### Formation energy, volume per atom and effective electron mass of crystals of four elements

Using SIESTA with revPBE+D3(BJ), we calculated the formation energy, volume per atom and effective electron mass of 10 crystals of four elements. The table summarises these values. The mean atomic mass is simply worked out from the formula, so it is not a result of the calculations.

| crystal | mean atomic mass (u) | formation energy (eV/atom) | volume per atom (Å³) | electron mass (mₑ) |
|---|---|---|---|---|
| Ga3SbAsP (Imm2) | 73 | -0.204 | 23.928 | 0.05 |
| Cd5HgTe3S3 (Pm) | 103 | -0.400 | 29.338 | 0.07 |
| Cd5HgSe3S3 (Pm) | 91 | -0.540 | 26.880 | 0.08 |
| ZnCd2Te2Se (P3m1) | 104 | -0.262 | 29.802 | 0.08 |
| MgCd2Te2Se (P3m1) | 97 | -0.456 | 31.310 | 0.11 |
| Cs2SnPbI6 (P4/mmm) | 135 | -1.539 | 47.876 | 0.11 |
| SrMgTeSe (R3m) | 80 | -1.542 | 27.466 | 0.19 |
| CsKCd2Cl6 (Fm-3m) | 61 | -1.693 | 29.298 | 0.24 |
| CaMgTeSe (R3m) | 68 | -1.530 | 25.154 | 0.41 |
| Al8Te2Se3S3 (P3m1) | 50 | -0.632 | 23.909 | 0.65 |

There is a general tendency for the formation energy to be lower in crystals whose effective electron mass is larger. Compare Al8Te2Se3S3 with SrMgTeSe. Although the effective electron mass of Al8Te2Se3S3 (0.65 mₑ) is larger than that of SrMgTeSe (0.19 mₑ), the formation energy of Al8Te2Se3S3 (-0.632 eV/atom) is higher than that of SrMgTeSe (-1.542 eV/atom).